## Crystals of space group Fd-3m that contain oxygen: volume per atom and density

Using UPET 0.3.1 with PET-OMAD-S, the volume per atom and density were calculated for 10 crystals of space group Fd-3m that contain oxygen. The table below shows what came out. The mean atomic mass is not a result of the calculations. It follows directly from the chemical formula.

| crystal | mean atomic mass (u) | volume per atom (Å³) | density (g/cm³) |
|---|---|---|---|
| SiO2 | 20 | 17.1 | 1.94 |
| AlTlO2 | 66 | 16.0 | 6.81 |
| NaAlO2 | 20 | 15.8 | 2.15 |
| RbW2O6 | 61 | 15.3 | 6.62 |
| La2Zr2O7 | 52 | 14.5 | 5.96 |
| CsOs2O6 | 68 | 14.5 | 7.78 |
| NaOs2O6 | 55 | 14.2 | 6.50 |
| Pb2Sb2O7 | 70 | 14.1 | 8.25 |
| Y2Zr2O7 | 43 | 12.9 | 5.54 |
| Y2Ti2O7 | 35 | 11.5 | 5.06 |

Among these crystals, the volume per atom is largest for SiO2, where it reaches 17.1 Å³. It is smallest for Y2Ti2O7, at 11.5 Å³. It is natural to ask whether the density and the volume per atom are linked. For the crystals in this table, there is no clear sign that they are. Let us recall how density is found. We take the mean atomic mass in u, divide it by the volume per atom in Å³, and multiply by 1.6605. The result is the density in g/cm³.